### Results for sheets that contain yttrium, energy above the bulk and electron affinity

Below are the energy above the bulk and electron affinity for 9 sheets that contain yttrium, calculated with PBE+D3(BJ) as implemented in VASP 6.6.1.

| crystal | form | energy above the bulk (J/m²) | electron affinity (eV) |
|---|---|---|---|
| YIO | 2 layers | 0.30 | 2.8 |
| LuYCl6 | 2 layers | 0.17 | 3.3 |
| YBiI6 | single layer | 0.20 | 3.4 |
| YCl3 | 2 layers | 0.16 | 3.4 |
| YBr3 | single layer | 0.17 | 3.5 |
| YScCl6 | single layer | 0.17 | 4.1 |
| Y2GeI2 | 2 layers | 0.26 | 4.4 |
| Y2Se3 | 2 layers | 0.33 | 4.7 |
| GdYBr6 | single layer | 0.18 | 5.1 |

Of all the entries, Y2Se3 shows the highest energy above the bulk (0.33 J/m²) and YCl3 the lowest (0.16 J/m²). Comparing the electron affinity with the energy above the bulk row by row, no consistent pattern shows up. For the 3 crystals that contain chlorine, the mean energy above the bulk is 0.17 J/m². The rest of the table averages 0.24 J/m².